**Table of formation energy, volume per atom and band gap on the k-point mesh for crystals of space group P-3m1**

Values of formation energy, volume per atom and band gap on the k-point mesh for 13 crystals of space group P-3m1 follow. They were calculated with PBE+U in VASP. Zero stands for any gap under 0.1 eV.

```json
[
  {"crystal": "Ba3Sr2Mn5O15", "formation energy (eV/atom)": -2.459, "volume per atom (Å³)": 12.65, "gap on the k-point mesh (eV)": 0.48},
  {"crystal": "RbCoF3", "formation energy (eV/atom)": -2.649, "volume per atom (Å³)": 15.27, "gap on the k-point mesh (eV)": 3.04},
  {"crystal": "Rb3V2CrO8", "formation energy (eV/atom)": -2.364, "volume per atom (Å³)": 16.55, "gap on the k-point mesh (eV)": 2.86},
  {"crystal": "Rb2Sc2Cr2O7", "formation energy (eV/atom)": -2.335, "volume per atom (Å³)": 21.23, "gap on the k-point mesh (eV)": 0.00},
  {"crystal": "CrAl2F9", "formation energy (eV/atom)": -3.594, "volume per atom (Å³)": 12.88, "gap on the k-point mesh (eV)": 3.87},
  {"crystal": "K2Cr2Ga2O7", "formation energy (eV/atom)": -1.925, "volume per atom (Å³)": 21.29, "gap on the k-point mesh (eV)": 2.24},
  {"crystal": "Ba5Mn5O14", "formation energy (eV/atom)": -2.476, "volume per atom (Å³)": 14.70, "gap on the k-point mesh (eV)": 0.59},
  {"crystal": "CrTlMo2O8", "formation energy (eV/atom)": -2.044, "volume per atom (Å³)": 18.11, "gap on the k-point mesh (eV)": 3.23},
  {"crystal": "CsFeS2O8", "formation energy (eV/atom)": -1.990, "volume per atom (Å³)": 17.04, "gap on the k-point mesh (eV)": 1.99},
  {"crystal": "CrTl2O2F", "formation energy (eV/atom)": -1.677, "volume per atom (Å³)": 15.50, "gap on the k-point mesh (eV)": 0.11},
  {"crystal": "RbCoRe2O8", "formation energy (eV/atom)": -2.035, "volume per atom (Å³)": 18.79, "gap on the k-point mesh (eV)": 0.92},
  {"crystal": "Rb2K2V5O12", "formation energy (eV/atom)": -2.280, "volume per atom (Å³)": 12.88, "gap on the k-point mesh (eV)": 0.38},
  {"crystal": "Sr5Cr4FeO14", "formation energy (eV/atom)": -2.562, "volume per atom (Å³)": 13.65, "gap on the k-point mesh (eV)": 0.00}
]
```

CrTlMo2O8 and RbCoRe2O8 have nearly the same formation energy (-2.044 eV/atom and -2.035 eV/atom) but a clearly different band gap on the k-point mesh (3.23 eV and 0.92 eV). The band gap on the k-point mesh does not follow the formation energy in any clear way here. The calculations leave open whether every crystal here can be made. Some exist only on paper.